## Crystals that contain tin: mean nearest-neighbour distance, effective electron mass and formation energy

This table covers 10 crystals that contain tin. The columns give mean nearest-neighbour distance, effective electron mass and formation energy, calculated with PBEsol in SIESTA. The mean atomic mass comes from the formula, not from the calculations.

| crystal | mean atomic mass (u) | mean nearest-neighbour distance (Å) | electron mass (mₑ) | formation energy (eV/atom) |
|---|---|---|---|---|
| Mg3ZnSn2O8 (R-3m) | 36.0 | 2.025 | 0.236 | -2.209 |
| LiAlSn2O6 (R3) | 36.7 | 1.977 | 0.286 | -2.055 |
| SiGeSn2O8 (C2/m) | 38.8 | 1.873 | 0.205 | -1.832 |
| BaSrTiSnO6 (F-43m) | 48.8 | 2.144 | 0.456 | -2.943 |
| LiSn2BiO6 (R3) | 54.9 | 2.114 | 1.178 | -1.583 |
| RbKSn2O3 (R-3m) | 58.6 | 2.341 | 0.272 | -1.486 |
| BaSnO3 (cubic perovskite) | 60.8 | 2.249 | 0.111 | -2.424 |
| Cs2SnCl6 (Fm-3m) | 66.4 | 2.736 | 0.545 | -1.720 |
| ZnSnAsP (I2_12_12_1) | 72.5 | 2.436 | 0.030 | -0.137 |
| HfSn2Pb3O9 (Cmmm) | 78.8 | 2.183 | 0.352 | -1.910 |

The mean nearest-neighbour distance is largest for Cs2SnCl6 (2.736 Å) and smallest for SiGeSn2O8 (1.873 Å). Sorted by mean atomic mass, the crystals show a mostly rising mean nearest-neighbour distance. A crystal with a higher mean atomic mass usually has a larger mean nearest-neighbour distance. Compare SiGeSn2O8 and Mg3ZnSn2O8. For SiGeSn2O8, the mean atomic mass is 38.8 u, for Mg3ZnSn2O8 it is 36.0 u. So the mean atomic mass of SiGeSn2O8 is higher. But the mean nearest-neighbour distance of SiGeSn2O8, 1.873 Å, is smaller than that of Mg3ZnSn2O8, 2.025 Å. HfSn2Pb3O9 and RbKSn2O3 form a further exception. HfSn2Pb3O9 has the higher mean atomic mass (78.8 u, with 58.6 u for RbKSn2O3). Its mean nearest-neighbour distance is nevertheless smaller (2.183 Å, with 2.341 Å for RbKSn2O3).

These calculations do not show whether all of these crystals can be made. Some exist only on paper.